In the table below, 12 crystals that contain oxygen are listed together with their maximum zone-centre phonon frequency without LO shift, minimum optical phonon frequency and volume per atom, which were calculated with SevenNet-l3i5 using SevenNet 0.13.0. The mean atomic mass is determined by the formula alone and does not come from the calculations.

<table>
<tr><th>crystal</th><th>structure</th><th>max. phonon at Γ, no LO shift (cm⁻¹)</th><th>min. optical phonon at Γ (cm⁻¹)</th><th>mean atomic mass (u)</th><th>volume per atom (Å³)</th></tr>
<tr><td>BaTiAl2O6</td><td>R32</td><td>779.8</td><td>-306</td><td>34</td><td>11.058</td></tr>
<tr><td>ZrNbPb2O6</td><td>Pmm2</td><td>599.9</td><td>-63</td><td>69</td><td>14.607</td></tr>
<tr><td>La2MgHfO6</td><td>R-3</td><td>683.6</td><td>-41</td><td>58</td><td>13.322</td></tr>
<tr><td>ReMoO6</td><td>P4mm</td><td>871.8</td><td>-35</td><td>47</td><td>13.973</td></tr>
<tr><td>La3SnO</td><td>Pm-3m</td><td>248.7</td><td>15</td><td>110</td><td>26.050</td></tr>
<tr><td>TaAlPb2O6</td><td>Amm2</td><td>702.6</td><td>20</td><td>72</td><td>12.589</td></tr>
<tr><td>CdHgO2</td><td>R3m</td><td>406.8</td><td>32</td><td>86</td><td>17.877</td></tr>
<tr><td>Ba2CuO2F</td><td>R-3m</td><td>621.2</td><td>41</td><td>65</td><td>22.674</td></tr>
<tr><td>Na2TaNbO6</td><td>C2</td><td>717.5</td><td>54</td><td>42</td><td>14.080</td></tr>
<tr><td>SiGeSnPbO8</td><td>Imm2</td><td>746.2</td><td>65</td><td>46</td><td>11.085</td></tr>
<tr><td>LuTaO4</td><td>Pnc2</td><td>800.6</td><td>94</td><td>70</td><td>12.682</td></tr>
<tr><td>AlGa2InO6</td><td>R3</td><td>647.4</td><td>142</td><td>38</td><td>10.409</td></tr>
</table>

No consistent connection is found between the minimum optical phonon frequency and the volume per atom of the crystals listed. AlGa2InO6 is found to have the highest minimum optical phonon frequency in the table (142 cm⁻¹), while BaTiAl2O6 has the lowest (-306 cm⁻¹). Frequencies given with a negative sign are imaginary. A structure for which such a frequency is found is not stable in this form.